# Crystals that contain oxygen: calculated degree of spin polarisation near the Fermi level and density of states near the Fermi level

Using SIESTA with vdW-DF, we obtained the degree of spin polarisation near the Fermi level and density of states near the Fermi level of 9 crystals that contain oxygen, listed below. All structures had been relaxed with PBEsol before these calculations. Mean atomic masses are taken from the chemical formulas rather than from the calculations.

```
crystal    structure  mean atomic mass (u)  degree of spin polarisation (%)  DOS within 0.2 eV of the Fermi level (states/eV per atom)
MgZnCu2O4         Pm                    35                                7                                                       0.77
TaVO4           Cmmm                    49                               91                                                       0.50
KYCo2O6       P4/mmm                    34                               39                                                       0.65
La2CoSiO6     P4/mmm                    46                               73                                                       0.21
TiVO4           Cmmm                    27                              100                                                       0.47
KLaCo2O6      P4/mmm                    39                               73                                                       0.69
La2TiCoO6     P4/mmm                    48                               18                                                       0.14
VSO           Pmn2_1                    33                               44                                                       0.46
La2HfCoO6     P4/mmm                    61                               22                                                       0.14
```

The degree of spin polarisation near the Fermi level ranges from 7 % for MgZnCu2O4 to 100 % for TiVO4. Here the degree of spin polarisation near the Fermi level and the mean atomic mass appear largely unrelated. The mean degree of spin polarisation near the Fermi level comes to 78 % across the 3 crystals that contain vanadium, and to 39 % across the others.

The calculations say nothing about whether each of these crystals can be made, and a few are so far only on paper.